### Table of crystals that contain nitrogen with computed minimum optical phonon frequency, maximum zone-centre phonon frequency without LO shift and density

For 9 crystals that contain nitrogen, we calculated minimum optical phonon frequency, maximum zone-centre phonon frequency without LO shift and density with MACE-MPA-0+D3(BJ) as implemented in MACE 0.3.16, and the results are collected below. Unlike the other columns, the mean atomic mass needs no calculation, since the formula fixes it.

```
crystal     structure  mean atomic mass (u)  min. optical phonon at Γ (cm⁻¹)  max. phonon at Γ, no LO shift (cm⁻¹)  density (g/cm³)
Al5GaN6           R32                    24                           -29.89                                   741            4.031
AlGaBN3            Cm                    25                            47.66                                  1079            4.497
MgGeN2            R3m                    31                           142.74                                   803            4.258
ScAl2InN4        P4mm                    34                          -143.26                                   748            5.395
LaSc4InN6        C2/m                    43                            97.48                                   609            5.702
Al2GaIn3N6       P3m1                    46                            46.64                                   768            5.804
YAlIn2N4       I4/mmm                    50                          -328.89                                   527            6.827
ScNbBr2N2        Pmm2                    54                          -181.01                                   540            4.584
HfIN             R-3m                   106                            58.68                                   562            8.639
```

Looking at the maximum zone-centre phonon frequency without LO shift, AlGaBN3 sits at the top with 1079 cm⁻¹, while YAlIn2N4 is at the bottom with 527 cm⁻¹. For most of these crystals, a higher mean atomic mass goes along with a lower maximum zone-centre phonon frequency without LO shift. Look at MgGeN2 and Al5GaN6 to see that the rule is not strict: MgGeN2 has a higher mean atomic mass (31 u against 24 u), but a higher maximum zone-centre phonon frequency without LO shift (803 cm⁻¹ against 741 cm⁻¹).

Whenever you see a negative value among the phonon frequencies here, read it as an imaginary frequency. That is the sign that the structure is unstable in this form. A word of caution: some of these crystals exist only on paper. Calculations of this kind don't show whether all of them can be made.